Using PBE as implemented in VASP, the mean nearest-neighbour distance and minimum direct gap of 21 crystals that contain zinc were calculated. The results are shown below. The mean atomic mass is included for comparison. It follows from the formula and was not calculated.

\begin{tabular}{lrrrr}
\hline
crystal & structure & mean atomic mass (u) & mean nearest-neighbour distance (Å) & minimum direct gap (eV) \\
\hline
MgZnSi2O6 & R3 & 24.2 & 1.832 & 4.46 \\
ScZn2Al3O8 & Cm & 27.5 & 1.916 & 2.80 \\
Mg3Zn5O8 & Imm2 & 33.0 & 1.969 & 1.65 \\
TiZnBi2O6 & P4mm & 62.7 & 1.981 & 2.28 \\
Zn2SnO4 & Pbam & 44.8 & 1.981 & 1.13 \\
MgZn6O7 & Cm & 37.8 & 1.997 & 0.92 \\
ZnIn4HgO8 & F-43m & 60.9 & 2.165 & 0.59 \\
ZnBeSe2 & P3m1 & 58.1 & 2.309 & 2.11 \\
RbScZnN2 & P-4m2 & 44.8 & 2.317 & 1.86 \\
Zn2CdS3 & Cmc2\_1 & 56.6 & 2.394 & 1.66 \\
Zn5Cd3Se3S5 & Cm & 66.3 & 2.428 & 1.09 \\
Zn2CdSeS2 & P3m1 & 64.4 & 2.436 & 0.54 \\
Zn6Se5S & P3m1 & 68.3 & 2.451 & 1.22 \\
Li2ZnSnSe4 & I-4 & 64.2 & 2.518 & 1.48 \\
MgZn2CdSe4 & P3m1 & 72.9 & 2.527 & 0.90 \\
ZnSiSb2 & I-42d & 84.2 & 2.633 & 0.31 \\
Y3ZnTlP4 & P-43m & 73.4 & 2.640 & 1.83 \\
Zn5Cd2Te6S & R3m & 96.4 & 2.646 & 0.23 \\
ZnCd5Se6 & C2/m & 91.8 & 2.672 & 0.20 \\
ZnCd3HgTe4Se & C222 & 119.3 & 2.733 & 0.23 \\
KZnP & P6\_3/mmc & 45.2 & 2.744 & 0.84 \\
\hline
\end{tabular}

Crystals with a higher mean atomic mass mostly also have a larger mean nearest-neighbour distance. Zn6Se5S goes against this trend. Its mean atomic mass is higher than that of KZnP, 68.3 u against 45.2 u. Yet its mean nearest-neighbour distance is smaller, 2.451 Å against 2.744 Å. A similar mean atomic mass does not mean a similar mean nearest-neighbour distance here: Zn2SnO4 and KZnP have mean atomic masses of 44.8 u and 45.2 u, but mean nearest-neighbour distances of 1.981 Å and 2.744 Å. The mean nearest-neighbour distance ranges from 1.832 Å for MgZnSi2O6 to 2.744 Å for KZnP.